# Survey of bulk modulus, shear modulus and mean nearest-neighbour distance in crystals of space group C2/m

For 8 crystals of space group C2/m, the bulk modulus, shear modulus and mean nearest-neighbour distance were calculated with PET-OMat-S in UPET. The results follow.

```
crystal     bulk modulus (GPa)  shear modulus (GPa)  mean nearest-neighbour distance (Å)
Ti3Al8                   103.0                 65.9                                2.726
CaZrNi4Ge4               121.3                 44.2                                2.470
TiNi4Mo                  196.1                 76.2                                2.551
CoNi4                    198.4                 98.0                                2.469
Cu3AuSn4                  76.2                 30.6                                2.642
MnFe3                     72.4                 64.1                                2.478
Nb5Te2S2                 105.7                 60.2                                2.613
Ti5MoN6                  269.0                141.5                                2.101
```

Crystals with a higher bulk modulus tend to have a smaller mean nearest-neighbour distance. Ti3Al8 and MnFe3 depart from this. Ti3Al8 has the higher bulk modulus (103.0 GPa against 72.4 GPa), yet its mean nearest-neighbour distance is larger (2.726 Å against 2.478 Å). Ti3Al8 shows the largest mean nearest-neighbour distance of the set, 2.726 Å, and Ti5MoN6 the smallest, 2.101 Å.